For 9 crystals of space group I-4, the band gaps were calculated with LDA in GPAW 26.7.0 with local orbitals and are given in the table. The crystal structures were relaxed beforehand with r2SCAN. The mean atomic mass is not a calculated result. It follows from the formula.

| crystal | mean atomic mass (u) | band gap (eV) |
|---|---|---|
| InTlCu2Se4 | 95.27 | 0.000 |
| MgBePb2As4 | 93.43 | 0.000 |
| CdGe2SnP4 | 62.53 | 0.000 |
| CdCuGe2P4 | 55.64 | 0.000 |
| MgCu2SnS4 | 49.79 | 0.245 |
| MgBeGe2As4 | 59.78 | 0.481 |
| ZnCdGe2P4 | 55.87 | 0.887 |
| MgBeSi2As4 | 48.65 | 1.159 |
| BeSO4 | 17.51 | 7.042 |

Mean band gap: 2.171 eV for the 4 crystals that contain beryllium, 0.226 eV for the rest. Crystals with a larger band gap mostly have a lower mean atomic mass. An exception: MgBeGe2As4, with band gap 0.481 eV, has a mean atomic mass of 59.78 u, while CdCuGe2P4, with band gap 0.000 eV, has 55.64 u. So MgBeGe2As4 has the larger band gap, but its mean atomic mass is higher.

As a rule, LDA yields band gaps below the measured ones.